The following table contains the Debye temperature and elastic constant C12 of 15 crystals of space group I4/mmm. These values were obtained by calculation with PET-OMAD-S, run in UPET.

```
crystal   elastic Debye temperature (K)  C12 (GPa)
Ag3BrCl2                          142.9       53.1
TlNi2S2                           170.0       48.6
KAgO                              208.7       26.3
Ca4Bi2O                           262.9       31.4
TiW2                              282.4      168.1
CaRu2Ge2                          338.6       61.5
CaPd2P2                           372.9       63.1
LaRu2Si2                          374.3      125.7
CaRu2P2                           464.9      101.1
W3Si4                             503.0      165.2
VRh8                              515.4      112.3
Y2InN3                            540.4       73.3
Zr2TaC3                           598.8      189.7
Sc2InN3                           664.8       80.8
Zr2TiC3                           715.6      156.5
```

Crystals with a higher elastic constant C12 tended to have a higher Debye temperature as well. One exception was TiW2, whose elastic constant C12 of 168.1 GPa was higher than the 73.3 GPa of Y2InN3, while its Debye temperature, 282.4 K, was lower than that of Y2InN3, 540.4 K.